Drude plasma energy, density and basal-plane product of resistivity and mean free path of crystals of two elements

This table holds Drude plasma energy, density and basal-plane product of resistivity and mean free path of 6 crystals of two elements. Each value is a PBEsol result from VASP.

| crystal | Drude plasma energy (eV) | density (g/cm³) | basal-plane product of resistivity and mean free path (×10⁻¹⁶ Ω m²) |
|---|---|---|---|
| Na2In (I4/mcm) | 5.6 | 2.9 | 29.9 |
| Ti2S (P6_3/mmc) | 2.0 | 4.6 | 23.3 |
| In2Pt (I4/mcm) | 6.6 | 11.7 | 10.2 |
| CoPd (P-3m1) | 6.2 | 10.8 | 6.3 |
| Ir3Mo (P-6m2) | 6.6 | 19.5 | 6.0 |
| FeNi (R-3m) | 6.1 | 8.8 | 5.7 |

19.5 g/cm³ for Ir3Mo is the highest density listed. The lowest is 2.9 g/cm³, for Na2In. Mostly, the Drude plasma energy is higher in crystals whose density is higher. The tendency does not always hold. For Ti2S, the density is higher than for Na2In (4.6 g/cm³ against 2.9 g/cm³), and still its Drude plasma energy is lower (2.0 eV against 5.6 eV).